## Lattice parameter a and minimum direct gap of crystals with the fluorite structure that contain fluorine

The lattice parameter a and minimum direct gap were calculated for 6 crystals with the fluorite structure that contain fluorine. The method is BLYP. The program is SIESTA 5.4.2. The column for mean atomic mass follows directly from each formula.

| crystal | a (Å) | mean atomic mass (u) | minimum direct gap (eV) |
|---|---|---|---|
| CaF2 | 5.5674 | 26.02 | 7.254 |
| SrF2 | 5.9191 | 41.87 | 6.750 |
| MgF2 | 5.0453 | 20.77 | 6.667 |
| PbF2 | 6.0895 | 81.73 | 4.517 |
| ZnF2 | 5.1402 | 34.46 | 4.212 |
| CdF2 | 5.5508 | 50.14 | 3.395 |

Crystals with a higher mean atomic mass mostly have a larger lattice parameter a. ZnF2 is an exception. Its mean atomic mass is higher than that of CaF2 (34.46 u against 26.02 u). But its lattice parameter a is smaller: 5.1402 Å against 5.5674 Å.